**Calculated band gap, effective electron mass and effective hole mass of crystals that contain tin**

Calculations with LDA, carried out in SIESTA, provide the band gap, effective electron mass and effective hole mass of the 9 crystals that contain tin listed below. The calculations were performed on structures that had been relaxed beforehand with PBEsol. The mean atomic mass listed in the table is obtained from the formula and not from the calculations.

| crystal | band gap (eV) | mean atomic mass (u) | electron mass (mₑ) | hole mass (mₑ) |
|---|---|---|---|---|
| Ba2CaSn3O9 (Cmmm) | 0.759 | 54 | 0.160 | 0.988 |
| ZnSnP2 (I-42d) | 0.860 | 62 | 0.072 | 0.148 |
| CdSnO3 (R-3) | 0.954 | 56 | 0.156 | 2.447 |
| AlInSn2O6 (R3) | 1.082 | 48 | 1.456 | 2.225 |
| SiGeSn2O8 (Cmmm) | 1.157 | 39 | 0.226 | 1.365 |
| HfSnO3 (P4mm) | 1.333 | 69 | 0.329 | 0.513 |
| Ti2GeSnO8 (Cmm2) | 1.397 | 35 | 1.353 | 1.622 |
| HfSnPb2O6 (P4/m) | 2.269 | 81 | 0.285 | 0.529 |
| Mg4Si2GeSnO12 (P1) | 2.781 | 27 | 0.466 | 4.103 |

A tendency is apparent: where the mean atomic mass is higher, the effective hole mass is usually smaller. The tendency is not followed by CdSnO3 and SiGeSn2O8. Here CdSnO3 has the higher mean atomic mass, 56 u compared with 39 u, while its effective hole mass of 2.447 mₑ is larger than the value of 1.365 mₑ for SiGeSn2O8. The effective hole mass ranges from 0.148 mₑ for ZnSnP2 to 4.103 mₑ for Mg4Si2GeSnO12. Separating the 3 crystals that contain germanium from the rest gives mean effective hole masses of 2.363 mₑ and 1.142 mₑ, respectively. As is usual for LDA, the calculated band gaps tend to be smaller than measured values.